**Defect formation energy and maximum shift of a host atom of point defects in crystals that contain zirconium**

The values in the following table are the defect formation energy and maximum shift of a host atom of 12 point defects in crystals that contain zirconium. I obtained them from SevenNet-0 calculations carried out in SevenNet 0.13.0.

```json
[
  {"crystal": "Zr2TiSe6", "crystal structure": "–", "defect": "Zr vacancy, sheet, cell of 35 atoms", "defect formation energy (eV)": 5.016, "max. shift of a host atom (Å)": 0.256},
  {"crystal": "Zr3HfO8", "crystal structure": "Amm2", "defect": "Zr interstitial, cell of 25 atoms", "defect formation energy (eV)": 4.118, "max. shift of a host atom (Å)": 0.314},
  {"crystal": "ZrS2", "crystal structure": "P2_1/c", "defect": "Zr interstitial, cell of 25 atoms", "defect formation energy (eV)": 2.915, "max. shift of a host atom (Å)": 0.603},
  {"crystal": "BaZrO3", "crystal structure": "I4/mcm", "defect": "O vacancy (site 1 of 2), cell of 29 atoms", "defect formation energy (eV)": 6.189, "max. shift of a host atom (Å)": 0.087},
  {"crystal": "ZrTiCoSi2", "crystal structure": "I-4m2", "defect": "Co-on-Si antisite, cell of 25 atoms", "defect formation energy (eV)": 0.703, "max. shift of a host atom (Å)": 0.237},
  {"crystal": "LiZrNbCu", "crystal structure": "Pmm2", "defect": "Nb-on-Li antisite (next to 2 Cu, 2 Li, 6 Nb and 1 Zr), cell of 32 atoms", "defect formation energy (eV)": -0.263, "max. shift of a host atom (Å)": 0.382},
  {"crystal": "ZrHfSn2O8", "crystal structure": "Pm", "defect": "Zr-on-Sn antisite (site 1 of 2), cell of 24 atoms", "defect formation energy (eV)": -5.379, "max. shift of a host atom (Å)": 0.091},
  {"crystal": "ZrHf2Te2S4", "crystal structure": "–", "defect": "Te-on-Hf antisite, sheet, cell of 36 atoms", "defect formation energy (eV)": 4.418, "max. shift of a host atom (Å)": 0.231},
  {"crystal": "ZrO2", "crystal structure": "P2_1/c", "defect": "Zr vacancy, cell of 23 atoms", "defect formation energy (eV)": 5.609, "max. shift of a host atom (Å)": 0.509},
  {"crystal": "Zr2Fe", "crystal structure": "I4/mcm", "defect": "Fe interstitial, cell of 25 atoms", "defect formation energy (eV)": 0.515, "max. shift of a host atom (Å)": 0.305},
  {"crystal": "ZrHfCN", "crystal structure": "P3m1", "defect": "N vacancy, cell of 35 atoms", "defect formation energy (eV)": 2.963, "max. shift of a host atom (Å)": 0.148},
  {"crystal": "ZrTi2Pb3O9", "crystal structure": "P4mm", "defect": "O vacancy (site 4 of 6), cell of 29 atoms", "defect formation energy (eV)": 4.553, "max. shift of a host atom (Å)": 0.468}
]
```

I find the largest maximum shift of a host atom for the Zr interstitial in ZrS2 and the smallest for the O vacancy in BaZrO3, at 0.603 Å and 0.087 Å respectively. Between defect formation energy and maximum shift of a host atom there is no evident link in these data. With defect formation energies of 2.915 eV and 2.963 eV, the Zr interstitial in ZrS2 and the N vacancy in ZrHfCN are almost alike in this respect. Their maximum shifts of a host atom, 0.603 Å and 0.148 Å, are not. A mean maximum shift of a host atom of 0.196 Å for the 4 crystals that contain hafnium stands against a mean of 0.356 Å for all others.

I treat the defects as neutral and take their energies for atoms exchanged with the pure elements.